The values in the table are not measured but calculated: elastic constant C11, Debye temperature and elastic constant C12 for 14 crystals of four elements, obtained with PET-OMAD-S in UPET 0.3.1.

| crystal | C11 (GPa) | elastic Debye temperature (K) | C12 (GPa) |
|---|---|---|---|
| LiGaSnS4 (I-4) | 35.99 | 241.49 | 11 |
| ZnInBiTe (R3m) | 62.32 | 167.57 | 27 |
| Zn4Te2SeS (R3m) | 95.32 | 255.77 | 37 |
| MgHgTeSe (R3m) | 62.09 | 144.01 | 37 |
| Li2NbVO6 (R3) | 193.79 | 537.44 | 57 |
| Ga3In3As2N4 (P3m1) | 155.17 | 338.06 | 83 |
| Al4AsPN2 (P-42m) | 189.63 | 595.40 | 85 |
| MgCdC2O6 (R-3) | 220.15 | 520.10 | 87 |
| CaSnB2O6 (R-3) | 257.25 | 566.70 | 93 |
| AlGaInN3 (P3m1) | 283.55 | 534.55 | 105 |
| Al3Ga3WO12 (R3) | 335.35 | 629.49 | 135 |
| TaWCN (P31m) | 604.67 | 571.84 | 198 |
| SrTiB4C4 (P4/m) | 503.57 | 784.53 | 210 |
| Hf3WCN3 (P4mm) | 449.75 | 459.04 | 243 |

In this set, no crystal has a Debye temperature above that of SrTiB4C4 (784.53 K), and none has one below that of MgHgTeSe (144.01 K). On the whole, a higher elastic constant C11 goes with a higher Debye temperature in this table. Not every pair follows this. Although Hf3WCN3 has a higher elastic constant C11 than Al4AsPN2 (449.75 GPa against 189.63 GPa), its Debye temperature is lower (459.04 K against 595.40 K). A mean Debye temperature of 189.12 K is found for the 3 crystals that contain tellurium, and one of 525.33 K for the rest.